Computed maximum atomic spin moment and density of states near the Fermi level of selected crystals that contain bismuth

The table lists the maximum atomic spin moment and density of states near the Fermi level of 8 crystals that contain bismuth, calculated with revPBE in SIESTA. Structural relaxation preceded the calculations and was carried out with PBEsol. Mean atomic masses were determined from the formulas and are not computed results.

```
crystal,structure,mean atomic mass (u),max. spin moment of an atom (μB),DOS within 0.2 eV of the Fermi level (states/eV per atom)
SrVBi2,I4/mmm,139.1,2.87,0.45
In2Co3Pd3Bi2,Pmm2,114.4,1.38,0.75
BiFeO3,cubic perovskite,62.6,2.56,0.49
NiReBi,half-Heusler,151.3,2.05,1.06
BiFeO3,R3m,62.6,2.97,0.50
BiFeO3,R3c,62.6,3.04,0.58
FeBiS3,R3m,72.2,2.51,0.68
VBiSe4,Cmmm,96.0,1.23,0.76
```

- A larger maximum atomic spin moment generally goes with a lower density of states near the Fermi level in this set.
- BiFeO3 (R3c) and SrVBi2 depart from this tendency. BiFeO3 (R3c) has the larger maximum atomic spin moment (3.04 μB against 2.87 μB), yet its density of states near the Fermi level (0.58 states/eV per atom) is higher than that of SrVBi2 (0.45 states/eV per atom).
- NiReBi has the highest density of states near the Fermi level in the table (1.06 states/eV per atom), and SrVBi2 the lowest density of states near the Fermi level (0.45 states/eV per atom).
- The mean density of states near the Fermi level is 0.52 states/eV per atom among the 3 crystals that contain oxygen and 0.74 states/eV per atom among the remainder.